Mean nearest-neighbour distance and surface energy of films that contain aluminium

The table below contains 14 films that contain aluminium. For each of them it gives the mean nearest-neighbour distance and surface energy, which were calculated with PET-OMAD-S using UPET 0.3.1.

| crystal | crystal structure | film | mean nearest-neighbour distance (Å) | surface energy (J/m²) |
|---|---|---|---|---|
| TiTaAl2Ru4(11-20) | R-3m | 6.4 Å | 2.573 | 2.75 |
| Al2CuRu(110) | P4/mmm | 4.3 Å | 2.534 | 1.87 |
| Al4CuRu(100) | I422 | 8.9 Å | 2.491 | 1.82 |
| TiAl(11-20) | WC type | 7.1 Å | 2.730 | 1.70 |
| Al6Cu(100) | C2/m | 4.4 Å | 2.583 | 1.04 |
| AlBN2(11-20) | R3m | 5.7 Å | 1.548 | 0.92 |
| AlIn4As3P2(100) | C2 | 14.0 Å | 2.516 | 0.85 |
| Al4GaP5(11-20) | R3m | 3.9 Å | 2.291 | 0.82 |
| Al2Ga(001) | C2/m | 9.4 Å | 2.827 | 0.77 |
| MgAl(10-10) | R-3m | 9.6 Å | 2.851 | 0.76 |
| GaAlAs2(11-20) | R3m | 8.1 Å | 2.439 | 0.71 |
| Al3Sn(100) | I4/mmm | 8.5 Å | 2.889 | 0.70 |
| NaAlSeS(11-20) | R3m | 9.0 Å | 2.456 | 0.51 |
| Al4Bi2SbP(11-20) | P3m1 | 4.3 Å | 2.544 | 0.44 |

- Comparing the mean nearest-neighbour distance with the surface energy across the table, no clear pattern appears.
- Although Al4CuRu(100) and AlIn4As3P2(100) are almost equal in mean nearest-neighbour distance (2.491 Å against 2.516 Å), the surface energy of Al4CuRu(100) is 1.82 J/m² and that of AlIn4As3P2(100) is 0.85 J/m².
- Of all crystals in the table, Al3Sn(100) has the largest mean nearest-neighbour distance (2.889 Å) and AlBN2(11-20) the smallest (1.548 Å).